Calculated effective electron mass and band gap for crystals that contain carbon

The table lists 6 crystals that contain carbon together with their effective electron mass and band gap, as calculated with r2SCAN+D3(BJ) in GPAW. For the geometry, we relied on structures relaxed earlier with PBEsol. The mean atomic mass in the table follows from the formula alone, so no calculation was needed for it.

```
crystal           mean atomic mass (u)  electron mass (mₑ)  band gap (eV)
GeC (R-3m)                          42                 0.3            0.6
Na2CO3 (C2/m)                       18                 0.6            4.8
Na3LiC2O6 (Cm)                      16                 0.7            4.6
NaLi3C2O6 (C2/m)                    14                 0.8            4.9
Li2CO3 (C2/m)                       12                 1.7            5.2
NaLiCO3 (C2/m)                      15                 0.7            5.1
```

Where the effective electron mass is larger, the mean atomic mass is usually lower. The effective electron mass ranges from 0.3 mₑ for GeC up to 1.7 mₑ for Li2CO3.